The table below lists the volume per atom, longitudinal speed of sound, Poisson's ratio and transverse speed of sound of 8 crystals that contain zinc, all calculated with PBE in GPAW.

| crystal | volume per atom (Å³) | longitudinal speed of sound (km/s) | Poisson's ratio | transverse speed of sound (km/s) |
|---|---|---|---|---|
| ZnCdTe2 (Pmc2_1) | 32.5 | 3.350 | 0.31 | 1.76 |
| ZnHgSeS (R3m) | 25.1 | 3.519 | 0.33 | 1.76 |
| Zn2CdTeSe2 (P3m1) | 27.5 | 3.751 | 0.31 | 1.97 |
| Zn2TeS (R3m) | 24.6 | 4.215 | 0.28 | 2.31 |
| Li2ZnCdAs2 (P-4m2) | 19.4 | 4.445 | 0.23 | 2.64 |
| Zn4SO3 (P-43m) | 14.0 | 5.619 | 0.34 | 2.74 |
| ZnO (wurtzite) | 12.3 | 5.814 | 0.36 | 2.74 |
| MgZnGeO4 (Imma) | 10.6 | 7.326 | 0.29 | 3.97 |

The volume per atom is largest for ZnCdTe2, at 32.5 Å³, and smallest for MgZnGeO4, at 10.6 Å³. As a rule of thumb, a higher longitudinal speed of sound goes with a smaller volume per atom in this table, with some exceptions. One exception: Zn2CdTeSe2 has a higher longitudinal speed of sound than ZnHgSeS (3.751 km/s against 3.519 km/s), while its volume per atom is larger (27.5 Å³ against 25.1 Å³). If we take the 3 crystals that contain oxygen, their volume per atom averages 12.3 Å³. For the rest of the table the average is 25.8 Å³.

These calculations say nothing about whether each crystal can be made. Several are known only on paper.